### Volume per atom and density for a set of crystals that contain copper

Calculations with PBE in the unnamed code have given us the volume per atom and density of 14 crystals that contain copper, which are set out in the table below.

| crystal | volume per atom (Å³) | density (g/cm³) |
|---|---|---|
| Cu3S (Cu3Au type) | 12.72 | 7.3 |
| BaCu3 (Cu3Au type) | 22.04 | 6.2 |
| CuSn3 (Fm-3m) | 23.88 | 7.3 |
| Mn2AlCu3 (P-6m2) | 21.66 | 4.2 |
| CsCu2 (fluorite) | 44.52 | 3.2 |
| Cu3AuH3 (Pm-3m) | 9.20 | 10.1 |
| Hf3Cu (Cu3Au type) | 19.59 | 12.7 |
| Ni3Cu2 (Fmmm) | 11.27 | 8.9 |
| Cu4W (P6/mmm) | 20.92 | 7.0 |
| Cs3Cu (Cu3Au type) | 67.61 | 2.8 |
| CuW4 (Cmme) | 15.40 | 17.2 |
| Cu5Pt2 (F-43m) | 21.30 | 7.9 |
| CuRu (Fd-3m) | 13.17 | 10.4 |
| RbCu2Os (P-6m2) | 17.83 | 9.4 |

The volume per atom ranges from 9.20 Å³ for Cu3AuH3 up to 67.61 Å³ for Cs3Cu. On the whole, crystals with a higher density tend to have a smaller volume per atom, although the trend is not without exceptions. Against this trend, Hf3Cu combines a higher density than Cu3S (12.7 g/cm³ versus 7.3 g/cm³) with a volume per atom that is larger (19.59 Å³ versus 12.72 Å³). Although Hf3Cu has the larger volume per atom, it is the denser of the two because its atoms are heavier on average, with a mean atomic mass of 150 u against 56 u for Cu3S. Since density is the mean atomic mass divided by the volume per atom, this difference in mass accounts for the result. The volumes from PBE are, as a rule, slightly larger than measured, leading to densities that are slightly too low.